# Ionisation energy, electron affinity and band gap of films with (010) faces

This record gives calculated ionisation energy, electron affinity and band gap for 6 films with (010) faces. The calculations were run in CP2K with LDA.

```
crystal        crystal structure              film  ionisation energy (eV)  electron affinity (eV)  band gap (eV)
Si2Ge3Sn(010)               Imm2  18.0 Å, H-capped                     4.0                     3.5           0.50
AlGa2N3(010)                Immm             4.2 Å                     4.8                     3.4           1.37
Ge3TeSeS(010)                 Cm             5.9 Å                     4.9                     4.3           0.67
ZnCdSe2(010)              Pmc2_1             7.2 Å                     5.7                     4.1           1.58
CdSiN2(010)               Pna2_1            10.0 Å                     6.0                     4.4           1.58
TiO2(010)                   Pbca             4.6 Å                     8.4                     5.0           3.36
```

A higher ionisation energy mostly went together with a larger band gap. The trend did not hold for Ge3TeSeS(010) compared with AlGa2N3(010). Although Ge3TeSeS(010) had the higher ionisation energy (4.9 eV versus 4.8 eV), its band gap (0.67 eV) was smaller than that of AlGa2N3(010) (1.37 eV). TiO2(010) came out with the largest band gap, 3.36 eV. At the other end, Si2Ge3Sn(010) gave 0.50 eV.